# Computed mean nearest-neighbour distance, density and density of states near the Fermi level for crystals of two elements

For 11 crystals of two elements we calculated the mean nearest-neighbour distance, density and density of states near the Fermi level with PBEsol, using VASP 6.6.1. The results are collected in the table below. Do not count the mean atomic mass among the computed results. It is fixed by the formula.

| crystal | structure | mean nearest-neighbour distance (Å) | density (g/cm³) | DOS within 0.2 eV of the Fermi level (states/eV per atom) | mean atomic mass (u) |
|---|---|---|---|---|---|
| CuAg | P2_1/m | 2.56 | 10.12 | 0.310 | 85.7 |
| Ga3Ag2 | P-3m1 | 2.63 | 7.72 | 0.386 | 85.0 |
| Al5Hg | P-6m2 | 2.87 | 5.26 | 0.419 | 55.9 |
| NbW2 | Fmmm | 2.73 | 15.73 | 0.443 | 153.5 |
| Al4Ni3 | R-3m | 2.43 | 5.18 | 0.570 | 40.6 |
| NbW | Cmm2 | 2.75 | 13.96 | 0.649 | 138.4 |
| CrFe2 | Fmmm | 2.41 | 8.35 | 1.037 | 54.6 |
| NbAl2 | fluorite | 2.68 | 4.10 | 1.102 | 49.0 |
| MnCo3 | Cu3Au type | 2.43 | 9.49 | 1.391 | 57.9 |
| NbV | CsCl type | 2.71 | 7.82 | 1.784 | 71.9 |
| TbTe | rock salt | 3.07 | 8.19 | 4.167 | 143.3 |

The density of states near the Fermi level spans a range from 0.310 states/eV per atom for CuAg up to 4.167 states/eV per atom for TbTe. Comparing the mean nearest-neighbour distance column with the density of states near the Fermi level column, we find no clear pattern between the two.